Listed below are distance to the site's neighbours and change in volume per atom of 7 point defects in crystals that contain selenium. Every value was calculated with PBEsol using VASP 6.6.1.

| crystal | crystal structure | defect | mean distance to neighbours (Å) | change in volume (%) |
|---|---|---|---|---|
| PdTeSe | P3m1 | 25% P | 2.46 | -2.46 |
| HfSn3Se8 | R-3m | N-doped, cell of 24 atoms | 2.14 | -4.13 |
| Cd2SeS | P3m1 | 16.7% I | 3.03 | 3.26 |
| Cd3Hg3Se4S2 | P3m1 | 25% Sb | 2.81 | 2.15 |
| TeSe5 | P1 | 4% Br | 2.82 | 0.47 |
| FeSe2 | Pnnm | Co-doped, cell of 24 atoms | 2.36 | 0.54 |
| Zn5Se2S3 | R3m | 11.1% P | 2.30 | 0.11 |

- On the whole, the crystals with a larger distance to the site's neighbours are also those with a larger change in volume per atom, with some exceptions.
- Compare PdTeSe with 25% P with Co-doped FeSe2: PdTeSe with 25% P has the larger distance to the site's neighbours, 2.46 Å against 2.36 Å, and still its change in volume per atom (-2.46 %) is smaller than that of Co-doped FeSe2 (0.54 %).
- Of the crystals in the table, Cd2SeS with 16.7% I has the largest distance to the site's neighbours, 3.03 Å, and N-doped HfSn3Se8 the smallest distance to the site's neighbours, 2.14 Å.